In the table, 8 crystals that contain antimony are given with their volume per atom, density and Fermi velocity, which were obtained from PBE calculations in the unnamed plane-wave code. The mean atomic mass is not a calculated result but follows from the formula.

```json
[
  {"crystal": "ZnGeSb2", "structure": "R3m", "mean atomic mass (u)": 95.4, "volume per atom (Å³)": 29.7, "density (g/cm³)": 5.332, "mean Fermi velocity (×10⁵ m/s)": 5.0},
  {"crystal": "InSb", "structure": "NiAs type", "mean atomic mass (u)": 118.3, "volume per atom (Å³)": 29.4, "density (g/cm³)": 6.691, "mean Fermi velocity (×10⁵ m/s)": 8.4},
  {"crystal": "ZnSiSb2", "structure": "R3m", "mean atomic mass (u)": 84.2, "volume per atom (Å³)": 28.6, "density (g/cm³)": 4.891, "mean Fermi velocity (×10⁵ m/s)": 4.5},
  {"crystal": "NaSb", "structure": "Fd-3m", "mean atomic mass (u)": 72.4, "volume per atom (Å³)": 28.3, "density (g/cm³)": 4.253, "mean Fermi velocity (×10⁵ m/s)": 4.8},
  {"crystal": "InSb", "structure": "Immm", "mean atomic mass (u)": 118.3, "volume per atom (Å³)": 28.2, "density (g/cm³)": 6.966, "mean Fermi velocity (×10⁵ m/s)": 11.6},
  {"crystal": "InBSb2", "structure": "P3m1", "mean atomic mass (u)": 92.3, "volume per atom (Å³)": 26.5, "density (g/cm³)": 5.786, "mean Fermi velocity (×10⁵ m/s)": 4.3},
  {"crystal": "In2SbN", "structure": "P-4m2", "mean atomic mass (u)": 91.4, "volume per atom (Å³)": 24.8, "density (g/cm³)": 6.122, "mean Fermi velocity (×10⁵ m/s)": 5.1},
  {"crystal": "InCu2Sb", "structure": "P-6m2", "mean atomic mass (u)": 90.9, "volume per atom (Å³)": 19.4, "density (g/cm³)": 7.799, "mean Fermi velocity (×10⁵ m/s)": 9.7}
]
```

In general, the density is higher where the Fermi velocity is higher. NaSb and InBSb2 go against this. Although the Fermi velocity of NaSb (4.8 ×10⁵ m/s) is higher than that of InBSb2 (4.3 ×10⁵ m/s), a lower density is obtained for NaSb: 4.253 g/cm³ against 5.786 g/cm³.